For 9 crystals that contain selenium, the following table gives the density and band gap. These values come from calculations with HSE06, carried out in VASP. The mean atomic mass given in the table is not a result of the calculations but follows directly from the chemical formula.

| crystal | structure | density (g/cm³) | mean atomic mass (u) | band gap (eV) |
|---|---|---|---|---|
| CdHg5Se6 | P31m | 7.5 | 132 | 0.2 |
| SnPbTeSe | Pc | 6.8 | 133 | 0.8 |
| HgPb3Se4 | P-43m | 6.3 | 142 | 0.3 |
| ZnBePbSe3 | P3m1 | 5.7 | 86 | 0.9 |
| InCdSbSe | R3m | 5.5 | 107 | 0.4 |
| ZnCu2GeSe4 | I-42m | 5.5 | 73 | 0.9 |
| ZnSe | zinc blende | 5.2 | 72 | 2.4 |
| AlGa3Te2Se2S2 | P1 | 4.3 | 71 | 2.8 |
| Al4SeCN2 | I-42m | 3.6 | 28 | 1.3 |

The density ranges from 3.6 g/cm³ for Al4SeCN2 up to 7.5 g/cm³ for CdHg5Se6, so these two crystals mark the lowest and the highest density in the table. On the whole, the mean atomic mass and the density rise together: where the mean atomic mass is higher, the density is mostly higher too, with some exceptions. HgPb3Se4 and CdHg5Se6 run against this tendency. HgPb3Se4 has the higher mean atomic mass (142 u against 132 u), while its density of 6.3 g/cm³ is lower than the 7.5 g/cm³ of CdHg5Se6. Although the atoms of HgPb3Se4 are heavier than those of CdHg5Se6, HgPb3Se4 has the lower density. What decides the matter is the volume per atom, which is 37.4 Å³ for HgPb3Se4 and 29.4 Å³ for CdHg5Se6. Because density is the mean atomic mass divided by this volume, the roomier arrangement wins out.